Crystals that contain arsenic: elastic constant C44 and shear modulus

Here we collect 12 crystals that contain arsenic. For each, the elastic constant C44 and shear modulus were calculated with MACE-MPA-0, using MACE 0.3.16.

\begin{tabular}{lrr}
\hline
crystal & C44 (GPa) & shear modulus (GPa) \\
\hline
Li2TaAsO6 (P4/m) & 86 & 107 \\
Sc2AsS (R-3m) & 77 & 61 \\
Hf2InFe4As (R-3m) & 45 & 56 \\
HfCdAs2O8 (I-4m2) & 48 & 49 \\
Ga5AsP4 (R3m) & 37 & 41 \\
Al3AsP2 (P3m1) & 36 & 41 \\
Sr3BAsO3 (P6\_3/mmc) & 33 & 40 \\
ZnGeAsP (P3m1) & 22 & 28 \\
AlIn5As2P4 (P3m1) & 24 & 27 \\
Al4Sb3As (P-43m) & 34 & 27 \\
GaIn5As5P (P3m1) & 20 & 22 \\
CuSnAs2 (I-42d) & 26 & 20 \\
\hline
\end{tabular}

For the elastic constant C44, the two extremes are Li2TaAsO6, at 86 GPa, and GaIn5As5P, at 20 GPa. There is a general tendency for the elastic constant C44 to be higher in crystals whose shear modulus is higher. An exception appears with ZnGeAsP and CuSnAs2. The elastic constant C44 of ZnGeAsP is lower (22 GPa, against 26 GPa for CuSnAs2), even though ZnGeAsP has the higher shear modulus (28 GPa, against 20 GPa). Averaged over the 5 crystals that contain phosphorus, the elastic constant C44 is 28 GPa, compared with 50 GPa for the remaining crystals.